The table lists band gap and effective hole mass for 13 crystals that contain sulfur. All values were calculated with PBE+D3 in GPAW 26.7.0. Before these calculations, the structures had been relaxed with PBE+D3(BJ).

| crystal | band gap (eV) | hole mass (mₑ) |
|---|---|---|
| Bi4S4BrCl3 (Pm) | 1.8 | 0.722 |
| BiSBr (Pnma) | 1.9 | 0.729 |
| Bi2S2BrCl (Pmn2_1) | 1.9 | 0.753 |
| In2SeS (P-1) | 0.7 | 0.316 |
| In4Se3S (Cm) | 0.4 | 0.156 |
| GaIn2Se2S (Cm) | 0.4 | 0.158 |
| Al6Se5S (Cm) | 1.2 | 0.449 |
| Sn3Se5S (R3) | 0.5 | 0.594 |
| Bi4Sb4Te5Se6S (Pm) | 0.3 | 0.168 |
| In6Se5S (Cm) | 0.4 | 0.129 |
| GaInS2 (R3m) | 0.9 | 0.303 |
| CdSnS2 (R3m) | 0.6 | 0.420 |
| In2SeS (R3m) | 0.5 | 0.212 |

Crystals with a larger band gap mostly have a larger effective hole mass as well. GaInS2 and Sn3Se5S are an example of an exception. Although the band gap of GaInS2 is larger, at 0.9 eV against 0.5 eV, its effective hole mass is smaller, at 0.303 mₑ against 0.594 mₑ. A further exception concerns In4Se3S and Bi4Sb4Te5Se6S. Of the two, In4Se3S has the larger band gap: 0.4 eV compared with 0.3 eV. Yet the effective hole mass of In4Se3S is smaller than that of Bi4Sb4Te5Se6S: 0.156 mₑ compared with 0.168 mₑ. The effective hole mass is largest for Bi2S2BrCl (0.753 mₑ) and smallest for In6Se5S (0.129 mₑ). The mean effective hole mass is 0.735 mₑ for the 3 crystals that contain bromine and 0.290 mₑ for all others.

PBE+D3 usually gives band gaps that are smaller than measured ones. Whether each crystal can be made is not determined by calculations of this kind. Some are known only on paper.